The following values of longitudinal speed of sound and transverse speed of sound were computed for 15 crystals of space group P2. All calculations were performed with PET-OMat-S in UPET 0.3.1.

| crystal | longitudinal speed of sound (km/s) | transverse speed of sound (km/s) |
|---|---|---|
| HfMn3Fe3Si6 | 6.773 | 3.99 |
| Li2MnFeO4 | 6.836 | 3.84 |
| HfTiTa2Si8 | 6.358 | 3.81 |
| TiV2WO8 | 7.115 | 3.74 |
| ZrHfTi2Si4Ge4 | 5.913 | 3.55 |
| MgZnTe2O8 | 6.048 | 3.34 |
| HfMn3Fe3SiGe5 | 5.466 | 3.20 |
| MgZnW2O8 | 5.579 | 2.97 |
| HfV2WO8 | 5.881 | 2.81 |
| MgCdW2O8 | 5.250 | 2.73 |
| HfNbVMoO8 | 6.217 | 2.73 |
| Ti2Al5Pt | 5.536 | 2.60 |
| MgHgW2O8 | 4.650 | 2.27 |
| CrMoBi4 | 2.895 | 1.47 |
| NiAuSn6Bi2 | 2.722 | 1.21 |

The highest longitudinal speed of sound in the table is found for TiV2WO8, at 7.115 km/s, and the lowest longitudinal speed of sound for NiAuSn6Bi2, at 2.722 km/s. On the whole, a higher longitudinal speed of sound is accompanied by a higher transverse speed of sound, though some exceptions occur.

An exception to this is found in HfNbVMoO8 and HfMn3Fe3SiGe5. The longitudinal speed of sound of HfNbVMoO8 is higher (6.217 km/s against 5.466 km/s), yet its transverse speed of sound is lower, at 2.73 km/s compared with 3.20 km/s. For MgZnW2O8 5.579 km/s, MgCdW2O8 5.250 km/s, MgHgW2O8 4.650 km/s, the longitudinal speed of sound is seen to fall with each step down the group of the element that is varied.